Below are 15 crystals of space group P-43m with their mean nearest-neighbour distance, heat capacity at 300 K and shear modulus. All values were calculated with PBEsol in VASP.

| crystal | mean nearest-neighbour distance (Å) | isobaric heat capacity at 300 K (J/(K·mol of atoms)) | shear modulus (GPa) |
|---|---|---|---|
| K7NaSe4 | 3.231 | 25.24 | 8 |
| Mg4Ag4Sb3As | 2.754 | 24.76 | 18 |
| Na7LiSe4 | 2.869 | 24.62 | 15 |
| Na5Li3Te4 | 3.005 | 24.59 | 10 |
| Cd3HgTe4 | 2.813 | 24.45 | 14 |
| Cu4Br3Cl | 2.342 | 24.22 | 12 |
| Na7LiS4 | 2.752 | 24.13 | 17 |
| Zn4Te3S | 2.471 | 23.91 | 26 |
| Zr3TiNi4Sn4 | 2.595 | 23.60 | 78 |
| Ga3InAs4 | 2.483 | 23.51 | 36 |
| Zn4Se3S | 2.379 | 23.50 | 30 |
| CdHg3S4 | 2.537 | 23.41 | 16 |
| Nb4FeRu3Sb4 | 2.594 | 23.38 | 74 |
| Zn4Se3O | 2.194 | 23.22 | 29 |
| Zn3BeSe4 | 2.323 | 22.93 | 33 |

In most cases a higher shear modulus goes with a lower heat capacity at 300 K, although there are exceptions. The trend breaks down for Zr3TiNi4Sn4 and Zn4Se3O. Although Zr3TiNi4Sn4 has the higher shear modulus of the two (78 GPa and 29 GPa), its heat capacity at 300 K is higher than that of Zn4Se3O (23.60 J/(K·mol of atoms) and 23.22 J/(K·mol of atoms)). The 4 crystals that contain sodium have a mean shear modulus of 12 GPa, compared with 33 GPa for the rest. Of all the crystals here, Zr3TiNi4Sn4 has the highest shear modulus (78 GPa) and K7NaSe4 the lowest (8 GPa).